Effective hole mass and band gap for crystals that contain scandium

Set: 18 crystals that contain scandium. Quantities: effective hole mass and band gap. Source: r2SCAN calculations in VASP. Relaxation of the structures preceded these runs and used LDA. The column of mean atomic mass needs no calculation. The formula fixes it.

\begin{tabular}{lrrrr}
\hline
crystal & structure & hole mass (mₑ) & band gap (eV) & mean atomic mass (u) \\
\hline
ScAlO3 & R3c & 1.1 & 5.42 & 23.99 \\
Sc2AlGaO6 & P-6m2 & 1.1 & 4.03 & 28.26 \\
ScInSi2O7 & C2 & 2.3 & 4.47 & 29.81 \\
YScAl2N4 & P2/m & 0.5 & 1.02 & 30.48 \\
ScAl2InO6 & R3 & 2.0 & 4.31 & 30.97 \\
YSc2AlN4 & Pmmm & 0.4 & 0.58 & 32.73 \\
ScNbO4 & P-4m2 & 1.2 & 2.27 & 33.64 \\
YScAlN3 & Imm2 & 0.4 & 0.94 & 33.81 \\
ScGa2InO6 & P-3m1 & 2.5 & 2.94 & 39.52 \\
Sc2SeO2 & I-4m2 & 1.3 & 1.16 & 40.18 \\
YSc3InN5 & Cm & 0.7 & 1.10 & 40.86 \\
Sc2SeS2 & I-4m2 & 1.2 & 0.71 & 46.60 \\
LuScAlN3 & Imm2 & 0.4 & 0.75 & 48.15 \\
ScTaO4 & I-4m2 & 1.7 & 3.24 & 48.32 \\
YScTa2O8 & C2 & 2.1 & 4.32 & 51.98 \\
LaSc2BiO6 & P-3m1 & 1.5 & 1.76 & 53.38 \\
La2Sc2InN5 & C2/m & 0.7 & 0.69 & 55.26 \\
ScAlBi2O6 & R3 & 1.6 & 3.39 & 58.59 \\
\hline
\end{tabular}

In most cases, where the effective hole mass is larger, the band gap is larger. ScGa2InO6 goes against this. Its effective hole mass is larger than that of ScAlO3 (2.5 mₑ against 1.1 mₑ). Yet its band gap is smaller (2.94 eV against 5.42 eV). Of all entries, ScAlO3 shows the largest band gap, 5.42 eV. At the other end is YSc2AlN4, with 0.58 eV.